We calculated the density of states near the Fermi level and distance to the site's neighbours for 6 point defects in crystals that contain aluminium with HSE03 in the unnamed plane-wave code. The results are given in the table.

```
crystal,crystal structure,defect,DOS within 0.4 eV of the Fermi level (states/eV per atom),mean distance to neighbours (Å)
Ti2AlC,P6_3/mmc,"N-doped, cell of 32 atoms",0.30,2.076
AlCo,CsCl type,"Cu-doped, cell of 32 atoms",0.27,2.473
TaAlCo2,Heusler,"Zr-doped, cell of 32 atoms",0.32,2.631
AlNi,CsCl type,"Sn-doped, cell of 32 atoms",0.28,2.693
AlPt3,I4/mcm,"Si-doped, cell of 32 atoms",0.40,2.740
Ti3AlC,Pm-3m,"Pb-doped, cell of 40 atoms",0.53,3.001
```

The distance to the site's neighbours was largest for Pb-doped Ti3AlC and smallest for N-doped Ti2AlC, with values of 3.001 Å and 2.076 Å. On the whole, the distance to the site's neighbours was larger where the density of states near the Fermi level was higher. This did not hold for N-doped Ti2AlC and Cu-doped AlCo. Although the density of states near the Fermi level was higher for N-doped Ti2AlC (0.30 states/eV per atom) than for Cu-doped AlCo (0.27 states/eV per atom), the distance to the site's neighbours of N-doped Ti2AlC (2.076 Å) was smaller than that of Cu-doped AlCo (2.473 Å).